The following 8 films with (11-20) faces that contain arsenic are listed with their band gap, ionisation energy and electron affinity, as calculated in GPAW with r2SCAN+D3(BJ). Structures: relaxed with PBEsol prior to these calculations.

```
crystal            crystal structure    film  band gap (eV)  ionisation energy (eV)  electron affinity (eV)
Li2AlAuAs2(11-20)                R3m   8.5 Å            0.8                     4.2                    3.40
GaInAsN(11-20)                  P3m1   5.4 Å            0.4                     4.9                    4.57
AlGa2As3(11-20)                 P3m1  10.1 Å            1.0                     5.3                    4.30
Ga3As2P(11-20)                  P3m1   5.9 Å            0.5                     5.4                    4.88
In2AsP(11-20)                   P3m1   8.4 Å            1.7                     5.5                    3.81
Al2GaAs2P(11-20)                P3m1   7.9 Å            1.4                     5.6                    4.19
Cd2AsCl(11-20)                  P3m1   4.4 Å            2.1                     5.7                    3.63
Al3AsP2(11-20)                  P3m1   9.8 Å            1.2                     5.8                    4.64
```

Of the crystals listed, Al3AsP2(11-20) has the highest ionisation energy and Li2AlAuAs2(11-20) the lowest. As a tendency, band gap is larger in crystals whose ionisation energy is higher. Al3AsP2(11-20) and In2AsP(11-20) depart from this. The ionisation energy of Al3AsP2(11-20) is higher (5.8 eV against 5.5 eV), but its band gap is smaller (1.2 eV against 1.7 eV).